Listed are 8 crystals of the WC type that contain nitrogen with their mean nearest-neighbour distance and lattice parameter c, all calculated with LAK as implemented in VASP 6.6.1.

```
crystal  mean nearest-neighbour distance (Å)  c (Å)
CrN                                     2.03   2.61
VN                                      2.07   2.66
MoN                                     2.20   2.88
TaN                                     2.25   2.92
NbN                                     2.27   2.93
ScN                                     2.30   2.84
ZrN                                     2.34   2.93
InN                                     2.39   2.94
```

The mean nearest-neighbour distance ranges from 2.03 Å for CrN to 2.39 Å for InN. Crystals with a larger lattice parameter c mostly have a larger mean nearest-neighbour distance as well, though not without exception.

TaN and ScN go against this tendency: TaN has the larger lattice parameter c (2.92 Å against 2.84 Å), yet its mean nearest-neighbour distance is smaller (2.25 Å against 2.30 Å). In VN 2.07 Å, NbN 2.27 Å, TaN 2.25 Å, one element moves down its group, and the mean nearest-neighbour distance rises at some steps and falls at others.